We calculated the surface energy, electron affinity, band gap and ionisation energy of 7 films with (11-20) faces that contain sulfur with PBEsol, using Quantum ESPRESSO 7.5, and collect the results in the table below.

| crystal | crystal structure | film | surface energy (J/m²) | electron affinity (eV) | band gap (eV) | ionisation energy (eV) |
|---|---|---|---|---|---|---|
| Ge5Te2Se2S(11-20) | R3m | 6.0 Å | 0.4 | 4.3 | 0.53 | 4.84 |
| LiYS2(11-20) | R-3m | 5.8 Å | 1.1 | 3.2 | 1.20 | 4.45 |
| SnPbSeS(11-20) | R3m | 4.2 Å | 0.2 | 3.4 | 1.33 | 4.72 |
| Hg2SeS(11-20) | P3m1 | 4.3 Å | 0.1 | 4.1 | 1.42 | 5.53 |
| Zn4TeS3(11-20) | P3m1 | 9.8 Å | 0.3 | 3.6 | 1.68 | 5.29 |
| Zn3Cd2SeS4(11-20) | R3m | 7.9 Å | 0.4 | 4.1 | 1.88 | 5.95 |
| ZnHgS2(11-20) | P3m1 | 3.9 Å | 0.2 | 3.9 | 2.19 | 6.08 |

For the majority of entries, a crystal whose band gap is larger than that of another also has a higher ionisation energy. This trend is not without exceptions. LiYS2(11-20) has a larger band gap than Ge5Te2Se2S(11-20) (1.20 eV against 0.53 eV), yet its ionisation energy is lower (4.45 eV against 4.84 eV). Averaged over the 3 crystals that contain zinc, the band gap is 1.92 eV, against 1.12 eV for the others. Of all entries, the band gap is largest for ZnHgS2(11-20), at 2.19 eV, and smallest for Ge5Te2Se2S(11-20), at 0.53 eV.